Boron-doped crystals that contain oxygen and their calculated gap between filled and empty levels and maximum atomic spin moment

The following table presents calculated values of the gap between filled and empty levels and maximum atomic spin moment for 10 boron-doped crystals that contain oxygen. The calculations were performed in VASP with PBE.

```
crystal    crystal structure                     defect  gap between filled and empty levels (eV)  max. spin moment of an atom (μB)
ZnSiO3                   R32  B-doped, cell of 40 atoms                                     0.000                              0.15
MgSiO3                  Imm2  B-doped, cell of 30 atoms                                     0.000                              0.14
Mg2GeSnO6                 R3  B-doped, cell of 40 atoms                                     0.000                              0.22
HfSiO4                 F-43m  B-doped, cell of 24 atoms                                     0.000                              0.17
MgCdC2O6                 R-3  B-doped, cell of 40 atoms                                     0.109                              0.19
NaYC2O6                   C2  B-doped, cell of 30 atoms                                     0.289                              0.36
Si3GeO8                  P-4  B-doped, cell of 24 atoms                                     0.296                              0.37
SiO2                      P1  B-doped, cell of 48 atoms                                     0.324                              0.33
Li2Si2O5                Ccc2  B-doped, cell of 36 atoms                                     0.341                              0.46
Cr2SiO4                 Fddd  B-doped, cell of 28 atoms                                     0.599                              3.54
```

The 3 crystals that contain magnesium have a mean gap between filled and empty levels of 0.036 eV, against 0.264 eV for the remaining crystals. The gap between filled and empty levels and the maximum atomic spin moment tend to increase together: crystals with a larger gap between filled and empty levels mostly show a larger maximum atomic spin moment. B-doped MgCdC2O6 departs from this tendency: its gap between filled and empty levels is larger than that of B-doped Mg2GeSnO6 (0.109 eV against 0.000 eV), yet its maximum atomic spin moment is smaller (0.19 μB against 0.22 μB).